Calculated minimum direct gap and effective electron mass of crystals of three elements

Below you will find 8 crystals of three elements, together with their minimum direct gap and effective electron mass. These numbers were calculated using VASP 6.6.1 and AM05. Before these calculations, the crystal structures were relaxed with a different method, r2SCAN. The mean atomic mass in the table is not a result of the calculations. It follows directly from the chemical formula.

| crystal | structure | mean atomic mass (u) | minimum direct gap (eV) | electron mass (mₑ) |
|---|---|---|---|---|
| Al2HgS4 | I-4 | 55 | 2.163 | 0.26 |
| WSnO5 | C2 | 55 | 2.364 | 1.24 |
| InCu7O4 | C2/m | 52 | 0.588 | 0.19 |
| K2SnBr6 | Fm-3m | 75 | 1.191 | 0.32 |
| CaWO4 | I4_1/a | 48 | 4.044 | 3.21 |
| CaSeO4 | I4_1/a | 31 | 3.684 | 0.55 |
| ScTaO4 | P2_1/c | 48 | 2.617 | 0.65 |
| HfWO5 | C2 | 63 | 2.418 | 2.09 |

The largest minimum direct gap in this table is that of CaWO4, 4.044 eV, while the smallest is that of InCu7O4, 0.588 eV. In most cases, a crystal whose minimum direct gap is larger also has a larger effective electron mass. Not every pair follows this. The effective electron mass of CaSeO4 (0.55 mₑ) is smaller than that of WSnO5 (1.24 mₑ), even though CaSeO4 has a larger minimum direct gap, 3.684 eV against 2.364 eV.